Comparing change in volume per atom, maximum gap near the Fermi level and distance to the site's neighbours across point defects in crystals that contain oxygen

In this section we compare 9 point defects in crystals that contain oxygen. With PBEsol in the unnamed plane-wave code, we calculate their change in volume per atom, maximum gap near the Fermi level and distance to the site's neighbours, which the table lists.

```json
[
  {"crystal": "BaNiO3", "crystal structure": "P6_3mc", "defect": "Pd-doped, cell of 30 atoms", "change in volume (%)": 2.298, "max. gap near the Fermi level (eV)": 1.09, "mean distance to neighbours (Å)": 1.995},
  {"crystal": "LiAlO2", "crystal structure": "P4_12_12", "defect": "12.5% Mg", "change in volume (%)": 3.039, "max. gap near the Fermi level (eV)": 4.19, "mean distance to neighbours (Å)": 2.010},
  {"crystal": "ThSeO", "crystal structure": "P4/nmm", "defect": "S-doped, cell of 24 atoms", "change in volume (%)": -0.806, "max. gap near the Fermi level (eV)": 0.62, "mean distance to neighbours (Å)": 3.204},
  {"crystal": "Ta2O5", "crystal structure": "Cmmm", "defect": "25% Bi", "change in volume (%)": 4.070, "max. gap near the Fermi level (eV)": 0.93, "mean distance to neighbours (Å)": 2.076},
  {"crystal": "Ba2ZrO4", "crystal structure": "I4/mmm", "defect": "S-doped, cell of 35 atoms", "change in volume (%)": 4.152, "max. gap near the Fermi level (eV)": 2.74, "mean distance to neighbours (Å)": 2.457},
  {"crystal": "SiO2", "crystal structure": "C2", "defect": "25% Sb", "change in volume (%)": 3.204, "max. gap near the Fermi level (eV)": 3.32, "mean distance to neighbours (Å)": 1.976},
  {"crystal": "MgHfIn2O6", "crystal structure": "P-3m1", "defect": "Sb-doped, cell of 40 atoms", "change in volume (%)": 2.103, "max. gap near the Fermi level (eV)": 0.70, "mean distance to neighbours (Å)": 2.331},
  {"crystal": "ZnO", "crystal structure": "R3m", "defect": "6.25% N", "change in volume (%)": -0.140, "max. gap near the Fermi level (eV)": 0.51, "mean distance to neighbours (Å)": 1.925},
  {"crystal": "Sr6HfO8", "crystal structure": "Fm-3m", "defect": "6.25% Br", "change in volume (%)": 5.048, "max. gap near the Fermi level (eV)": 3.34, "mean distance to neighbours (Å)": 2.759}
]
```

Sr6HfO8 with 6.25% Br has the largest change in volume per atom in the table (5.048 %), and S-doped ThSeO has the smallest change in volume per atom (-0.806 %). Crystals with a larger maximum gap near the Fermi level tend to have a larger change in volume per atom as well. The trend breaks for LiAlO2 with 12.5% Mg and S-doped Ba2ZrO4. Although the maximum gap near the Fermi level of LiAlO2 with 12.5% Mg is larger (4.19 eV, compared with 2.74 eV for S-doped Ba2ZrO4), the change in volume per atom of LiAlO2 with 12.5% Mg is smaller (3.039 %, compared with 4.152 %).